# Table of band gap and effective electron mass for crystals that contain antimony

For 6 crystals that contain antimony I ran PBE+D3(BJ) calculations in PySCF. The table shows the resulting band gap and effective electron mass. I took the crystal structures from an earlier relaxation with r2SCAN+D3(BJ) and did not relax them again. I didn't compute the mean atomic mass. It is simply worked out from the formula.

| crystal | band gap (eV) | electron mass (mₑ) | mean atomic mass (u) |
|---|---|---|---|
| Bi5Sb3Se12 (Pm) | 0.869 | 0.3 | 117.89 |
| Sb4Se3S3 (P2_1/m) | 0.782 | 0.3 | 82.01 |
| Sb8TeSe5S6 (Pm) | 0.695 | 0.3 | 84.44 |
| Sb8Te5SeS6 (Pm) | 0.350 | 0.3 | 94.17 |
| Sb4Te3S3 (P2_1/m) | 0.341 | 0.2 | 96.60 |
| Sb4Te2SeS3 (Pm) | 0.319 | 0.2 | 91.74 |

As a rough trend, the entries with a larger band gap also have a larger effective electron mass. Bi5Sb3Se12 has the largest band gap in the table at 0.869 eV, and Sb4Te2SeS3 has the smallest band gap at 0.319 eV.